This section turns to 15 films that contain arsenic, whose minimum direct gap and mean nearest-neighbour distance were computed with PBEsol as implemented in GPAW and are listed in the table that follows.

```
crystal,crystal structure,film,minimum direct gap (eV),mean nearest-neighbour distance (Å)
NaAsF6(001),–,"8 Å, F at the surface",5.28,1.82
AlCdAsSe(11-20),R3m,8.2 Å,1.67,2.46
Na3AsS4(001),I-43m,17.5 Å,1.54,2.44
K2Be2AsP(11-20),P-6m2,7.6 Å,1.52,2.41
ZnGeAsP(11-20),R3m,3.9 Å,1.28,2.29
GaAs(110),zinc blende,10.0 Å,1.04,2.45
CaCd2As2(11-20),P-3m1,8.7 Å,0.42,2.72
BaZn2As2(101),–,"8 Å, As at the surface",0.62,2.64
Ca2Y2As2C(11-20),P-6m2,4.2 Å,0.26,2.55
YAsO4(110),I4_1/amd,5.0 Å,3.57,1.80
MgGeAsP(11-20),R3m,4.0 Å,1.29,2.35
In3As2P(100),Imm2,4.3 Å,1.62,2.53
AlInSbAs(11-20),P3m1,8.7 Å,1.19,2.54
InAs(10-10),wurtzite,14.9 Å,0.41,2.61
Al2GaAs3(11-20),P3m1,10.1 Å,1.01,2.45
```

Broadly speaking, the mean nearest-neighbour distance falls as the minimum direct gap rises in this set, so that crystals with a larger minimum direct gap mostly show a smaller mean nearest-neighbour distance. An exception can be seen in AlCdAsSe(11-20) compared with ZnGeAsP(11-20), since AlCdAsSe(11-20) has a larger minimum direct gap (1.67 eV as opposed to 1.28 eV) but a larger mean nearest-neighbour distance (2.46 Å as opposed to 2.29 Å).

Likewise, In3As2P(100) has a larger minimum direct gap than MgGeAsP(11-20), with 1.62 eV as opposed to 1.29 eV, but its mean nearest-neighbour distance is larger: 2.53 Å for In3As2P(100) and 2.35 Å for MgGeAsP(11-20). Within this set, NaAsF6(001) has the largest minimum direct gap, at 5.28 eV, whereas Ca2Y2As2C(11-20) has the smallest minimum direct gap, at 0.26 eV.